Below are the distance to the site's neighbours and change in volume per atom of 13 point defects in crystals that contain tellurium. All values were calculated with SevenNet-l3i5+D3(BJ) in SevenNet.

| crystal | crystal structure | defect | mean distance to neighbours (Å) | change in volume (%) |
|---|---|---|---|---|
| Ga4Te2SeS | P3m1 | Zn-doped, cell of 32 atoms | 2.5608 | 0.079 |
| Ga2In2Te3S | P3m1 | 12.5% Mg | 2.5961 | -0.803 |
| Bi3TeSe2 | P-3m1 | 8.33% P | 2.7389 | -1.136 |
| GaTe | P-6m2 | Br-doped, cell of 32 atoms | 2.7689 | 0.342 |
| ZnTe | zinc blende | 6.25% Cd | 2.7982 | 1.273 |
| Sb2Te2Se | R3m | Pb-doped, cell of 35 atoms | 3.0978 | 0.798 |
| CdTe | wurtzite | 25% Ge | 2.6936 | -3.210 |
| Cd2TeSe | P3m1 | P-doped, cell of 36 atoms | 2.5063 | -1.538 |
| MgTe | zinc blende | 12.5% Sb | 3.0397 | 3.012 |
| WTeSe | P3m1 | 8.33% Bi | 2.8366 | 0.533 |
| CrSiTe3 | R-3 | Al-doped, cell of 30 atoms | 2.5361 | -0.145 |
| Sb2Te2S | R3m | Se-doped, cell of 35 atoms | 2.8513 | 0.688 |
| MgCdHgTe3 | P3m1 | Ga-doped, cell of 24 atoms | 2.6936 | -0.766 |

The distance to the site's neighbours and the change in volume per atom tend to rise together: a larger distance to the site's neighbours usually goes with a larger change in volume per atom. Compared with Zn-doped Ga4Te2SeS, Bi3TeSe2 with 8.33% P has a larger distance to the site's neighbours (2.7389 Å against 2.5608 Å) but a smaller change in volume per atom (-1.136 % against 0.079 %), which runs against the trend.

Likewise, CdTe with 25% Ge has a larger distance to the site's neighbours than Al-doped CrSiTe3 (2.6936 Å and 2.5361 Å), while its change in volume per atom is smaller, with -3.210 % compared with -0.145 %. The distance to the site's neighbours of Pb-doped Sb2Te2Se, 3.0978 Å, is the largest value in the table, and that of P-doped Cd2TeSe, 2.5063 Å, is the smallest.